## Pair interaction energy and gap between filled and empty levels across point defects in crystals that contain selenium

The table below lists the pair interaction energy and gap between filled and empty levels of 7 point defects in crystals that contain selenium, calculated with r2SCAN in the unnamed code.

\begin{tabular}{lrrrr}
\hline
crystal & crystal structure & defect & pair interaction energy, negative for attraction (eV) & gap between filled and empty levels (eV) \\
\hline
In2SeS2 & I4\_1md & close pair of Po dopants, cell of 40 atoms & 0.38 & 1.41 \\
InAg2BSe4 & I-4 & far pair of P dopants, cell of 32 atoms & -0.06 & 0.00 \\
MgSe & R3m & far pair of P dopants, cell of 24 atoms & -0.05 & 0.00 \\
ZnSe & wurtzite & close pair of Ag dopants, cell of 36 atoms & -0.22 & 0.00 \\
Zn2Cd2SeS3 & R3m & close pair of Mg dopants, cell of 48 atoms & 0.02 & 1.13 \\
CdSe & wurtzite & close pair of Te dopants, cell of 36 atoms & 0.01 & 1.00 \\
Cu2ZnSnSe4 & I-42m & middle pair of C dopants, cell of 32 atoms & 0.13 & 0.00 \\
\hline
\end{tabular}

As a rule, the gap between filled and empty levels and the pair interaction energy go up together here, though not in every case. CdSe (close pair of Te dopants) does not fit this tendency. Its gap between filled and empty levels is larger than that of Cu2ZnSnSe4 (middle pair of C dopants) (1.00 eV against 0.00 eV), yet its pair interaction energy is lower (0.01 eV against 0.13 eV). Of all the crystals listed, In2SeS2 (close pair of Po dopants) comes out with the highest pair interaction energy (0.38 eV), while ZnSe (close pair of Ag dopants) has the lowest (−0.22 eV).